## Computed net spin moment per atom and Fermi velocity of crystals that contain cobalt

Each row of the table is one of 8 crystals that contain cobalt. The columns hold net spin moment per atom and Fermi velocity, and these were computed in VASP 6.6.1 with r2SCAN. The crystal structures were relaxed beforehand with PBEsol, a different method from the one used for these values.

```
crystal           net moment per atom (μB)  mean Fermi velocity (×10⁵ m/s)
Co2NiIr (P4/mmm)                       1.3                             3.3
FeCo2Pt (Pmmm)                         1.7                             3.3
CoNiPt2 (Cm)                           0.9                             3.4
FeCoNiPd (P2/m)                        1.5                             3.9
CoMo (WC type)                         0.4                             4.0
Al2CoNi (P2/m)                         0.3                             4.5
AlCoAg (P3m1)                          0.5                             5.9
Co2SiGe (P4/mmm)                       0.5                             7.2
```

- The largest net spin moment per atom in this set belongs to FeCo2Pt, and the smallest net spin moment per atom belongs to Al2CoNi. Their values are 1.7 μB and 0.3 μB.
- Compare the columns for Fermi velocity and net spin moment per atom. Where the Fermi velocity is higher, the net spin moment per atom is mostly smaller.
- Not every pair fits. Compare Co2SiGe (Fermi velocity 7.2 ×10⁵ m/s, net spin moment per atom 0.5 μB) with Al2CoNi (Fermi velocity 4.5 ×10⁵ m/s, net spin moment per atom 0.3 μB). The Fermi velocity is higher for Co2SiGe, and yet the net spin moment per atom is larger.